Calculated volume per atom, band gap and bulk modulus of crystals that contain gallium

All of the numbers in the following table come from calculations with r2SCAN+D3(BJ), run in GPAW 26.7.0. They give the volume per atom, band gap and bulk modulus of 12 crystals that contain gallium.

| crystal | volume per atom (Å³) | band gap (eV) | bulk modulus (GPa) |
|---|---|---|---|
| AlGaIn2Te4 (P3m1) | 33.1 | 0.846 | 23.92 |
| GaIn3Sb4 (Amm2) | 32.8 | 0.000 | 47.70 |
| GaIn3Sb2P2 (Amm2) | 28.2 | 0.000 | 58.72 |
| AlGaSbAs (Pmm2) | 25.5 | 0.524 | 66.02 |
| AlGaInAs3 (P3m1) | 24.3 | 0.471 | 70.70 |
| AlGa2As3 (I-4m2) | 22.6 | 1.472 | 77.70 |
| GaAs (wurtzite) | 22.6 | 1.081 | 76.94 |
| AlGaInP3 (P3m1) | 21.9 | 1.588 | 84.18 |
| GaS (R3m) | 21.6 | 1.896 | 37.09 |
| GaAlP2 (P-4m2) | 20.3 | 1.909 | 93.01 |
| GaP (wurtzite) | 20.3 | 1.776 | 93.17 |
| GaBP2 (P-4m2) | 15.6 | 0.623 | 123.14 |

Of all the crystals listed, GaBP2 has the highest bulk modulus (123.14 GPa) and AlGaIn2Te4 the lowest (23.92 GPa). The volume per atom and the bulk modulus generally move in opposite directions here: where the volume per atom is larger, the bulk modulus is usually lower. Not every pair follows the trend, however. AlGaInAs3 has a larger volume per atom than GaS, with 24.3 Å³ compared with 21.6 Å³, but its bulk modulus of 70.70 GPa is higher than the 37.09 GPa of GaS. We should add that calculations alone do not show whether all of these crystals can be made. Several of them are so far purely theoretical.